We calculated the volume per atom and minimum direct gap of 9 crystals of two elements with PBE, using the unnamed code, and collect the results in the table below.

```
crystal             volume per atom (Å³)  minimum direct gap (eV)
BN (Pm-3n)                           7.3                      5.0
HfO2 (P2_1/c)                       11.8                      4.1
CaO (zinc blende)                   18.0                      3.9
BeTe (zinc blende)                  22.7                      3.6
MgTe (zinc blende)                  34.5                      2.3
TlBr (CsCl type)                    33.3                      2.0
Mg3Sb2 (P-3m1)                      26.6                      1.0
CdTe (zinc blende)                  36.2                      0.6
BiB (zinc blende)                   21.1                      0.1
```

- A larger volume per atom is, for most of the crystals, accompanied by a smaller minimum direct gap.
- This trend is not without exceptions. MgTe has a larger volume per atom than BiB (34.5 Å³ against 21.1 Å³), yet its minimum direct gap is larger (2.3 eV against 0.1 eV).
- The minimum direct gap ranges from 0.1 eV for BiB to 5.0 eV for BN.